Listed below are 7 point defects in crystals that contain palladium together with their defect formation energy and maximum shift of a host atom. Each value comes from a calculation with PBE in VASP.

| crystal | crystal structure | defect | defect formation energy (eV) | max. shift of a host atom (Å) |
|---|---|---|---|---|
| Au3Pd | Cu3Au type | Pd interstitial, cell of 33 atoms | 4.034 | 1.85 |
| Sr2PdO3 | Immm | Pd vacancy, +3.6% biaxial strain in the (001) plane, cell of 29 atoms | 1.656 | 0.23 |
| PdRuSi4 | R-3m | Si vacancy (4-fold site), cell of 23 atoms | 0.974 | 0.47 |
| PdPtTe2Se2 | Pm | Pt-on-Se antisite (next to 1 Pd and 2 Pt), cell of 24 atoms | 0.489 | 0.38 |
| PdSe2 | Pa-3 | Pd-on-Se antisite, cell of 24 atoms | 0.385 | 0.18 |
| Pd | fcc | H interstitial, cell of 28 atoms | −0.119 | 0.02 |
| PdPtSi2 | P2_1/m | Pt-on-Pd antisite, cell of 32 atoms | −0.230 | 0.05 |

- The largest maximum shift of a host atom in the table belongs to the Pd interstitial in Au3Pd (1.85 Å), and the smallest belongs to the H interstitial in Pd (0.02 Å).
- The maximum shift of a host atom and the defect formation energy mostly move in the same direction. A crystal with a larger maximum shift of a host atom usually also has a higher defect formation energy.
- Comparing the Si vacancy in PdRuSi4 with the Pd vacancy in Sr2PdO3 shows an exception. The maximum shift of a host atom of the Si vacancy in PdRuSi4 is larger (0.47 Å against 0.23 Å), while its defect formation energy is lower (0.974 eV against 1.656 eV).

All defects considered here are neutral. Their energies refer to atoms exchanged with the pure elements.